### The formation energies of crystals of three elements

The table lists the calculated formation energies of 13 crystals of three elements, obtained at the PBEsol level with GPAW. Do not count the mean atomic mass among the results. You can work it out from the formula.

```
crystal    structure  mean atomic mass (u)  formation energy (eV/atom)
KBiF6       P4_2/mcm                  45.3                      -2.219
ZnSn3O4        Pm-3m                  60.7                      -0.837
NiPtGe2       P2_1/m                  99.8                      -0.453
Tl2SnSe3         P-1                 127.4                      -0.331
Cd4Te3Se       Pm-3m                 113.9                      -0.286
ZrSiC2            Pm                  35.8                      -0.262
Ni2AsBr        P-6m2                  68.1                      -0.133
Bi3As5Te6         Pm                 126.2                      -0.030
Ni3Au3Sn2      P-6m2                 125.6                      -0.023
Si5Ge3Sn2         Cm                  59.6                       0.064
TaAlAg2         Pccm                 105.9                       0.065
SiPbAs2         P3m1                  96.3                       0.260
W2SiGe3           Cm                 102.3                       0.300
```

In this table, knowing the mean atomic mass of a crystal tells you little about its formation energy. The two are not clearly linked. In this set, W2SiGe3 has the highest formation energy: 0.300 eV/atom. KBiF6 lies at the other end, with -2.219 eV/atom.